## Overview of the calculated maximum zone-centre phonon frequency without LO shift and volume per atom of crystals of four elements

The maximum zone-centre phonon frequency without LO shift and volume per atom reported here for 14 crystals of four elements are calculated values. They were obtained with the unnamed code, using PBE.

| crystal | max. phonon at Γ, no LO shift (cm⁻¹) | volume per atom (Å³) |
|---|---|---|
| Cs2GaCuI6 (Fm-3m) | 111.4 | 38.792 |
| Zn2Cd2Te3Se (R3m) | 184.4 | 31.197 |
| Pb6Te2SeS3 (C2/m) | 177.7 | 30.208 |
| BeCd2Se2S (I-4m2) | 471.5 | 23.941 |
| Zr2Ge2TeO (P4mm) | 319.8 | 18.927 |
| La2YAlO6 (Pm) | 691.0 | 17.260 |
| HgSnCO (R3m) | 566.5 | 17.190 |
| Zr2TiNiSi4 (Pm) | 418.2 | 15.632 |
| BaSr2Zr3O9 (P-3m1) | 786.1 | 14.722 |
| ZrHfZn2O6 (P4/mmm) | 779.6 | 13.846 |
| Sr2HfTiO6 (Amm2) | 747.9 | 13.498 |
| Ti2CdGeO6 (R3) | 668.7 | 12.548 |
| BaLaCu2O6 (P4/mmm) | 502.0 | 12.121 |
| Li2TiCoO4 (C2/m) | 580.7 | 9.172 |

Where the volume per atom is larger, the maximum zone-centre phonon frequency without LO shift is mostly lower. Counter to this tendency, the maximum zone-centre phonon frequency without LO shift of BaSr2Zr3O9 (786.1 cm⁻¹) is higher than that of Li2TiCoO4 (580.7 cm⁻¹), even though the volume per atom of BaSr2Zr3O9 is larger (14.722 Å³ vs 9.172 Å³). The mean volume per atom amounts to 14.365 Å³ for the 9 crystals that contain oxygen and to 27.954 Å³ for all other crystals in the table. The volume per atom is largest for Cs2GaCuI6 (38.792 Å³) and smallest for Li2TiCoO4 (9.172 Å³).